Here are calculated values for 11 crystals that contain phosphorus, covering formation energy and maximum atomic spin moment, obtained with PBE+U using VASP 6.6.1. The mean atomic mass in the table is not a calculated result but follows directly from the formula.

```json
[
  {"crystal": "Fe3P2O8 (P2_1/c)", "formation energy (eV/atom)": -2.306, "max. spin moment of an atom (μB)": 3.76, "mean atomic mass (u)": 27.5},
  {"crystal": "SrGd2AlP3 (Cmce)", "formation energy (eV/atom)": -1.032, "max. spin moment of an atom (μB)": 6.97, "mean atomic mass (u)": 74.6},
  {"crystal": "Rb2NiP2O7 (Cm)", "formation energy (eV/atom)": -2.427, "max. spin moment of an atom (μB)": 1.84, "mean atomic mass (u)": 33.6},
  {"crystal": "CsMn3P5O19 (Cm)", "formation energy (eV/atom)": -2.388, "max. spin moment of an atom (μB)": 3.13, "mean atomic mass (u)": 27.0},
  {"crystal": "Na2FeP2O7 (P-42_1m)", "formation energy (eV/atom)": -2.517, "max. spin moment of an atom (μB)": 3.73, "mean atomic mass (u)": 23.0},
  {"crystal": "NbMn3P4O16 (Pm)", "formation energy (eV/atom)": -2.599, "max. spin moment of an atom (μB)": 4.62, "mean atomic mass (u)": 26.6},
  {"crystal": "GdFe8AsP4 (Pmmn)", "formation energy (eV/atom)": -0.553, "max. spin moment of an atom (μB)": 6.93, "mean atomic mass (u)": 57.3},
  {"crystal": "Eu2Cu2RuP4 (Ibam)", "formation energy (eV/atom)": -0.733, "max. spin moment of an atom (μB)": 6.70, "mean atomic mass (u)": 72.9},
  {"crystal": "Mn3CuP2O9 (P-1)", "formation energy (eV/atom)": -2.258, "max. spin moment of an atom (μB)": 4.61, "mean atomic mass (u)": 29.0},
  {"crystal": "SrV2P4O14 (P-1)", "formation energy (eV/atom)": -2.858, "max. spin moment of an atom (μB)": 1.91, "mean atomic mass (u)": 25.6},
  {"crystal": "Rb2CoP2O7 (Cc)", "formation energy (eV/atom)": -2.497, "max. spin moment of an atom (μB)": 2.72, "mean atomic mass (u)": 33.7}
]
```

As a rough rule in this table, the formation energy is higher for crystals whose maximum atomic spin moment is larger, although not every pair follows it. The trend breaks for NbMn3P4O16 relative to CsMn3P5O19, where a larger maximum atomic spin moment (4.62 μB rather than 3.13 μB) comes with a formation energy that is lower, namely −2.599 eV/atom rather than −2.388 eV/atom.